For 18 point defects in crystals that contain silicon I ran PBEsol calculations in SIESTA 5.4.2. The table gives the resulting defect formation energy and density of states near the Fermi level.

```
crystal	crystal structure	defect	defect formation energy (eV)	DOS within 0.4 eV of the Fermi level (states/eV per atom)
Si2Ge3C	Cm	Ge vacancy (site 2 of 6), cell of 35 atoms	1.151	0.149
Si2GeSn	P3m1	Si vacancy (next to 1 Si and 3 Sn), cell of 35 atoms	1.018	0.170
Pt2SiGe	P4mm	Si-on-Ge antisite, cell of 32 atoms	-0.754	0.188
Si2GeC	P3m1	Ge vacancy, +2% biaxial strain in the (0001) plane, cell of 35 atoms	2.887	0.209
MoSiGe	I4mm	C interstitial, cell of 28 atoms	4.041	0.223
WSi2	I4/mmm	Si-on-W antisite, −3.6% biaxial strain in the (001) plane, cell of 27 atoms	5.213	0.240
PdPt3Si4	Pm	H interstitial, cell of 33 atoms	1.236	0.261
WSiGe	Cmmm	Si-on-W antisite (next to 4 Ge and 6 Si), cell of 36 atoms	4.051	0.274
Co3NiSi8	Cmmm	Co interstitial, cell of 25 atoms	-0.236	0.282
YTaCu2Si4	P4mm	N interstitial, cell of 33 atoms	-0.912	0.300
TiTaSi4	Amm2	Si vacancy (site 1 of 4), cell of 29 atoms	-0.159	0.315
WSiC2	P3m1	W vacancy, cell of 35 atoms	3.279	0.334
Si4GeSn5	R3m	Ge interstitial, cell of 31 atoms	1.166	0.356
ZrCuSi2	P4/nmm	Cu vacancy, cell of 31 atoms	1.615	0.386
Hf2MoSiC4	P3m1	Si vacancy, cell of 31 atoms	1.879	0.387
BaSi	Cmcm	Ba vacancy, cell of 27 atoms	1.182	0.420
ZrTiSi4	P2/c	Si vacancy (next to 5 Si, 1 Ti and 4 Zr), cell of 35 atoms	2.651	0.432
ScNbSi4	I4/mmm	Nb vacancy, cell of 23 atoms	2.198	0.480
```

- Sorting by density of states near the Fermi level gives no clear order in the defect formation energy.
- The density of states near the Fermi level is highest for the Nb vacancy in ScNbSi4, with 0.480 states/eV per atom, and lowest for the Ge vacancy in Si2Ge3C, with 0.149 states/eV per atom.
- 7 crystals contain germanium. Their density of states near the Fermi level averages 0.224 states/eV per atom, against 0.349 states/eV per atom for the remaining ones.

Defect energies are for neutral defects, with atoms exchanged with the pure elements.